This page gives calculated maximum atomic spin moment, maximum gap near the Fermi level and change in volume per atom for 14 hafnium-doped crystals. The calculations were done in VASP at the PBEsol level.

```json
[
  {"crystal": "YAl3O6", "crystal structure": "R3", "defect": "Hf-doped, cell of 40 atoms", "max. spin moment of an atom (μB)": 0.49, "max. gap near the Fermi level (eV)": 4.625, "change in volume (%)": -0.297},
  {"crystal": "Y2Si2O7", "crystal structure": "C2/m", "defect": "Hf-doped, cell of 33 atoms", "max. spin moment of an atom (μB)": 0.42, "max. gap near the Fermi level (eV)": 4.469, "change in volume (%)": -1.692},
  {"crystal": "YAlO3", "crystal structure": "R32", "defect": "Hf-doped, cell of 40 atoms", "max. spin moment of an atom (μB)": 0.39, "max. gap near the Fermi level (eV)": 3.784, "change in volume (%)": -0.977},
  {"crystal": "NbPO5", "crystal structure": "P4/nmm", "defect": "Hf-doped, cell of 28 atoms", "max. spin moment of an atom (μB)": 0.31, "max. gap near the Fermi level (eV)": 2.980, "change in volume (%)": 1.092},
  {"crystal": "LuYTa2O8", "crystal structure": "P2", "defect": "Hf-doped, cell of 24 atoms", "max. spin moment of an atom (μB)": 0.17, "max. gap near the Fermi level (eV)": 3.913, "change in volume (%)": -0.018},
  {"crystal": "ScAlO3", "crystal structure": "R3c", "defect": "Hf-doped, cell of 40 atoms", "max. spin moment of an atom (μB)": 0.14, "max. gap near the Fermi level (eV)": 4.763, "change in volume (%)": 0.690},
  {"crystal": "TaNbO5", "crystal structure": "Pmc2_1", "defect": "Hf-doped, cell of 28 atoms", "max. spin moment of an atom (μB)": 0.13, "max. gap near the Fermi level (eV)": 2.658, "change in volume (%)": 5.095},
  {"crystal": "Ba4Nb2O9", "crystal structure": "P6_3/m", "defect": "Hf-doped, cell of 30 atoms", "max. spin moment of an atom (μB)": 0.12, "max. gap near the Fermi level (eV)": 3.679, "change in volume (%)": 1.071},
  {"crystal": "Na2TaNbO6", "crystal structure": "R3", "defect": "Hf-doped, cell of 40 atoms", "max. spin moment of an atom (μB)": 0.10, "max. gap near the Fermi level (eV)": 4.193, "change in volume (%)": 0.847},
  {"crystal": "LiNbO3", "crystal structure": "R3c", "defect": "Hf-doped, cell of 40 atoms", "max. spin moment of an atom (μB)": 0.09, "max. gap near the Fermi level (eV)": 3.419, "change in volume (%)": 0.989},
  {"crystal": "Li2NbAsO6", "crystal structure": "R3", "defect": "Hf-doped, cell of 40 atoms", "max. spin moment of an atom (μB)": 0.09, "max. gap near the Fermi level (eV)": 2.882, "change in volume (%)": 0.718},
  {"crystal": "LaTaO4", "crystal structure": "Cmc2_1", "defect": "Hf-doped, cell of 24 atoms", "max. spin moment of an atom (μB)": 0.09, "max. gap near the Fermi level (eV)": 3.535, "change in volume (%)": 1.328},
  {"crystal": "La3ScO6", "crystal structure": "R3", "defect": "Hf-doped, cell of 30 atoms", "max. spin moment of an atom (μB)": 0.09, "max. gap near the Fermi level (eV)": 2.832, "change in volume (%)": -1.581},
  {"crystal": "Li2NbBiO6", "crystal structure": "R-3", "defect": "Hf-doped, cell of 40 atoms", "max. spin moment of an atom (μB)": 0.06, "max. gap near the Fermi level (eV)": 1.407, "change in volume (%)": 1.080}
]
```

On the whole, the maximum gap near the Fermi level and the maximum atomic spin moment go up together: a larger maximum gap near the Fermi level tends to come with a larger maximum atomic spin moment. The trend breaks for Hf-doped Na2TaNbO6 and Hf-doped NbPO5. Hf-doped Na2TaNbO6 has a maximum gap near the Fermi level of 4.193 eV and Hf-doped NbPO5 one of 2.980 eV, yet the maximum atomic spin moment is 0.10 μB for Hf-doped Na2TaNbO6 and 0.31 μB for Hf-doped NbPO5, so smaller for Hf-doped Na2TaNbO6. In terms of maximum atomic spin moment, Hf-doped Li2NbBiO6 sits at the low end with 0.06 μB and Hf-doped YAl3O6 at the high end with 0.49 μB. Looking at the 4 crystals that contain yttrium, their maximum atomic spin moment averages 0.37 μB. The other crystals average 0.12 μB.